Calculated minimum direct gaps of crystals that contain sodium

The table lists the minimum direct gaps of 13 crystals that contain sodium, calculated with PBE in Quantum ESPRESSO 7.5. The calculations used crystal structures that had been relaxed with PBEsol. The column of mean atomic masses follows from the formulas and requires no calculation of the crystals.

```
crystal        structure  minimum direct gap (eV)  mean atomic mass (u)
NaSbTe2             R-3m                    1.081                 99.99
Cs2NaBiBr6         Fm-3m                    3.280                 97.72
NaAgBr2             R-3m                    2.261                 72.67
Na2Te       antifluorite                    2.118                 57.86
NaAgCl2             R-3m                    2.649                 50.44
NaAgF2              R-3m                    1.724                 42.21
NaLiTaNbO6            R3                    3.258                 39.98
Na3LiICl3            R3m                    2.880                 38.65
NaSbO3               R-3                    3.045                 38.55
NaNbO3               R3c                    2.773                 32.78
NaBrF6               R-3                    3.693                 27.11
NaHF2               R-3m                    7.211                 15.50
NaAgB2H8            P3m1                    3.510                 13.38
```

For most pairs of crystals in the table, the one with the larger minimum direct gap has the lower mean atomic mass. Although the minimum direct gap of Cs2NaBiBr6 (3.280 eV) is larger than that of NaAgF2 (1.724 eV), the mean atomic mass of Cs2NaBiBr6 (97.72 u) is higher than that of NaAgF2 (42.21 u).